# Density and formation energy calculated for crystals of space group Pm

Calculated values of the density and formation energy are reported for 13 crystals of space group Pm. All calculations were performed with the unnamed plane-wave code at the PBE level.

| crystal | density (g/cm³) | formation energy (eV/atom) |
|---|---|---|
| GaIn2BSb4 | 5.55 | 0.1657 |
| AlGa4In3Sb8 | 5.21 | -0.1371 |
| Mn3FeAs4 | 7.69 | -0.2498 |
| AlGa4In3N8 | 6.04 | -0.2915 |
| TiTaSi2 | 7.71 | -0.3850 |
| Cs7K5In2As6 | 3.55 | -0.3871 |
| PtIr3SiGe3 | 13.36 | -0.4503 |
| Ni8Si7Ge | 6.18 | -0.4732 |
| Pd8Si7Ge | 7.63 | -0.5236 |
| Al7Ga2InP10 | 2.92 | -0.5474 |
| Pt8Si7Ge | 12.19 | -0.6391 |
| Cr3WO8 | 5.74 | -1.9161 |
| TiV4RuW2O20 | 3.88 | -2.0911 |

With 13.36 g/cm³, the density of PtIr3SiGe3 is the highest in the set. The lowest density, 2.92 g/cm³, is calculated for Al7Ga2InP10. Within this table, the density shows no systematic dependence on the formation energy. The mean density is 9.84 g/cm³ for the 4 members that contain germanium and 5.37 g/cm³ for the remainder of the set. The density increases monotonically in the series Ni8Si7Ge 6.18 g/cm³, Pd8Si7Ge 7.63 g/cm³, Pt8Si7Ge 12.19 g/cm³, which differs only in one element taken from successive periods of the same group. The synthesisability of these crystals is not addressed by calculations of this type, and a number of them are purely hypothetical.